The table below gives the lattice parameter c and mean nearest-neighbour distance of 6 crystals of space group I-4m2 that contain nitrogen, calculated with RPBE in VASP.

| crystal | c (Å) | mean nearest-neighbour distance (Å) |
|---|---|---|
| ZrHf2TaN4 | 9.08 | 2.256 |
| Hf2TiTaN4 | 8.93 | 2.225 |
| ZrHf2TiN4 | 9.04 | 2.245 |
| ZrHf2NbN4 | 9.09 | 2.246 |
| Al2BN3 | 12.81 | 1.784 |
| Hf2TiNbN4 | 8.96 | 2.219 |

At 12.81 Å, the lattice parameter c of Al2BN3 is the largest in the table. That of Hf2TiTaN4, at 8.93 Å, is the smallest. As far as this table shows, the mean nearest-neighbour distance gives no clear indication of the lattice parameter c. The 3 crystals that contain titanium have a mean lattice parameter c of 8.98 Å, the others one of 10.33 Å. It is worth keeping in mind that not all of these crystals are necessarily possible to make. Calculations like these cannot tell, and some exist only on paper.